**Crystals of four elements and their computed volume per atom, shear modulus and density**

We computed volume per atom, shear modulus and density with MACE-MPA-0+D3(BJ) in MACE 0.3.16 for 15 crystals of four elements, and the table gives the results.

| crystal | volume per atom (Å³) | shear modulus (GPa) | density (g/cm³) |
|---|---|---|---|
| ScAlInN3 (P2_1/m) | 10.7 | 125 | 5.90 |
| YScInN3 (P3m1) | 12.8 | 106 | 6.30 |
| Sr2ZrSnO6 (P4/m) | 13.8 | 86 | 5.78 |
| HfTiGe2O8 (I-4) | 10.0 | 81 | 6.94 |
| Al2SiGeO7 (Cm) | 10.6 | 78 | 3.80 |
| NaSc2AgO4 (C2/m) | 12.2 | 45 | 4.83 |
| Al3Ga3P5N (Cm) | 18.5 | 39 | 3.43 |
| NaLiY2S4 (P-1) | 20.6 | 35 | 3.38 |
| Hf4TeSe6S (P3m1) | 24.7 | 24 | 7.55 |
| ZrTiSn2S8 (P2) | 21.5 | 23 | 4.07 |
| Ga3In3Sb4P2 (Cm) | 28.4 | 22 | 5.38 |
| Na2Sb2Te3Se (Pm) | 28.9 | 18 | 5.40 |
| Bi5SbTe8Se (Cm) | 32.9 | 18 | 7.62 |
| Mg4HfTiSe8 (P222_1) | 23.8 | 16 | 4.76 |
| CsRbAs2O4 (Pmc2_1) | 21.2 | 8 | 4.23 |

There is a clear tendency in the table for a larger volume per atom to come with a lower shear modulus. The tendency does not hold for Ga3In3Sb4P2 compared with CsRbAs2O4. Although the volume per atom of Ga3In3Sb4P2 is larger, at 28.4 Å³ against 21.2 Å³, its shear modulus of 22 GPa is higher than the 8 GPa of CsRbAs2O4. For the shear modulus, the extremes are ScAlInN3 (125 GPa) and CsRbAs2O4 (8 GPa). The volume per atom hardly separates ScAlInN3 (10.7 Å³) from Al2SiGeO7 (10.6 Å³), while the shear modulus does: 125 GPa for ScAlInN3, 78 GPa for Al2SiGeO7.